The table lists the substitution energy and density of states near the Fermi level of 12 point defects in crystals that contain niobium, all calculated with PBE in Quantum ESPRESSO 7.5.

| crystal | crystal structure | defect | substitution energy (eV) | DOS within 0.4 eV of the Fermi level (states/eV per atom) |
|---|---|---|---|---|
| Hf3NbN4 | Pm-3m | Zr-doped, cell of 32 atoms | -0.093 | 0.39 |
| TaNbN2 | P-6 | Hf-doped, cell of 36 atoms | -0.716 | 0.11 |
| NbN | WC type | O-doped, +1.5% biaxial strain in the (0001) plane, cell of 36 atoms | -1.081 | 0.11 |
| NbMoCN | P3m1 | B-doped, cell of 36 atoms | 0.117 | 0.38 |
| TaNbN | P31m | O-doped, cell of 27 atoms | -0.406 | 0.44 |
| Nb3B2 | P4/mbm | W-doped, cell of 30 atoms | 0.493 | 0.30 |
| TaNbC2 | R-3m | Zr-doped, cell of 28 atoms | -0.770 | 0.33 |
| ZrHfNbN3 | Imm2 | O-doped, cell of 30 atoms | -1.513 | 0.33 |
| NbW2CN2 | P3m1 | Ta-doped, cell of 24 atoms | 0.036 | 0.29 |
| HfTaNbC3 | P-3m1 | Sc-doped, cell of 36 atoms | 0.620 | 0.28 |
| NbAs | WC type | W-doped, cell of 36 atoms | 1.361 | 0.28 |
| NbAl6Mo | P4/mmm | Sn-doped, cell of 32 atoms | 1.571 | 0.38 |

In these data, the substitution energy does not follow the density of states near the Fermi level in any clear way. Each defect is neutral, and its energy assumes atoms are exchanged with the pure elements.